Listed below are the shear modulus, maximum zone-centre phonon frequency without LO shift, longitudinal speed of sound and Debye temperature of 15 crystals that contain cobalt. The values were calculated with SevenNet at the SevenNet-l3i5 level.

| crystal | structure | shear modulus (GPa) | max. phonon at Γ, no LO shift (cm⁻¹) | longitudinal speed of sound (km/s) | elastic Debye temperature (K) |
|---|---|---|---|---|---|
| CoAg4PdSn2 | Pm | 19 | 164.8 | 3.65 | 181 |
| CoPt3Ge4 | Pm | 29 | 244.1 | 3.84 | 207 |
| CoNi3Cu8 | Pm-3m | 2 | 263.4 | 4.12 | 73 |
| Co3Cu3Sn2 | Amm2 | 31 | 214.9 | 4.33 | 258 |
| CoCu3Ag | Imm2 | 36 | 243.3 | 4.40 | 284 |
| CoNiCu3Pt | P4mm | 48 | 296.0 | 4.44 | 298 |
| MnFe6Co | P4/mmm | 61 | 268.3 | 5.04 | 402 |
| Co2Ir | Immm | 118 | 270.8 | 5.18 | 417 |
| Al4CoNiPd2 | I4mm | 32 | 330.6 | 5.30 | 306 |
| Co2RhRu | P3m1 | 80 | 292.6 | 5.81 | 395 |
| LaCo3Si2 | P6/mmm | 66 | 375.6 | 5.82 | 417 |
| VCo2PdSi2 | P2_1/m | 60 | 397.5 | 6.04 | 411 |
| ZrTiCo2O6 | R3 | 45 | 646.2 | 6.40 | 438 |
| GaCoO3 | cubic perovskite | 32 | 571.8 | 6.44 | 369 |
| AlCo2 | P-3m1 | 67 | 335.9 | 6.71 | 461 |

In most cases, the maximum zone-centre phonon frequency without LO shift is higher where the longitudinal speed of sound is higher. An exception is provided by Co3Cu3Sn2 and CoPt3Ge4: Co3Cu3Sn2 has the higher longitudinal speed of sound (4.33 km/s against 3.84 km/s), yet its maximum zone-centre phonon frequency without LO shift is lower (214.9 cm⁻¹ against 244.1 cm⁻¹).